Calculated minimum direct gaps for crystals that contain arsenic

The table below lists the minimum direct gaps of 10 crystals that contain arsenic, calculated with PBE+D3(BJ) in PySCF 2.15.1. I should mention that the geometries were relaxed with PBE before these calculations were done. The mean atomic mass column does not come from the calculations but from the chemical formula.

| crystal | structure | minimum direct gap (eV) | mean atomic mass (u) |
|---|---|---|---|
| BAs | zinc blende | 3.3 | 42.87 |
| Al6SbAs3P2 | Cm | 1.3 | 47.53 |
| Al5As4P | R3m | 1.9 | 46.56 |
| Al2GaAsP2 | P3m1 | 1.5 | 43.43 |
| AgHgAsS3 | Cc | 1.3 | 79.93 |
| Al3SbAs2 | Imm2 | 1.2 | 58.76 |
| Al2AsP | P-4m2 | 1.6 | 39.96 |
| Al5SbAs3P | Imm2 | 1.1 | 51.24 |
| AlAs | wurtzite | 1.7 | 50.95 |
| Al6As5P | Cm | 1.9 | 47.29 |

Of all the crystals here, BAs has the largest minimum direct gap (3.3 eV), while Al5SbAs3P has the smallest (1.1 eV). Crystals with a larger minimum direct gap mostly have a lower mean atomic mass. Compare Al5As4P and Al2AsP: the minimum direct gap is larger for Al5As4P (1.9 eV, against 1.6 eV), but the mean atomic mass is higher (46.56 u, against 39.96 u). A further case is AgHgAsS3 compared with Al5SbAs3P. Their minimum direct gap values are 1.3 eV and 1.1 eV, so the larger minimum direct gap belongs to AgHgAsS3, while their mean atomic mass values are 79.93 u and 51.24 u, which means the mean atomic mass of AgHgAsS3 is higher. For the 3 crystals that contain antimony, the average minimum direct gap is 1.2 eV. For all the others it is 1.9 eV.